# The distance to the site's neighbours and substitution energy of point defects in crystals that contain selenium

For this report, the distance to the site's neighbours and substitution energy of 6 point defects in crystals that contain selenium were calculated with PBE+D3(BJ) using GPAW 26.7.0, and the results are collected in the following table.

```
crystal  crystal structure                      defect  mean distance to neighbours (Å)  substitution energy (eV)
NbSeS                P-6m2  Mo-doped, cell of 24 atoms                           2.4364                       0.7
NbWSe4               P-6m2   V-doped, cell of 24 atoms                           2.5019                      -0.2
WMoSe4               P-6m2  As-doped, cell of 24 atoms                           2.5299                       1.4
HfSe2            CdI2 type  Nb-doped, cell of 27 atoms                           2.6200                       2.0
HfSnSe4              P-3m1  Te-doped, cell of 24 atoms                           2.8838                       0.8
Mo2SeS3              P-3m1  Bi-doped, cell of 36 atoms                           2.8970                       2.0
```

There is a tendency in the table for a higher substitution energy to go together with a larger distance to the site's neighbours, even if not every crystal fits it. An example that breaks the trend is Mo-doped NbSeS, whose substitution energy of 0.7 eV is higher than the -0.2 eV of V-doped NbWSe4, but whose distance to the site's neighbours of 2.4364 Å is smaller than the 2.5019 Å of V-doped NbWSe4.

The defect energies refer to neutral defects, where atoms are exchanged with the pure elements.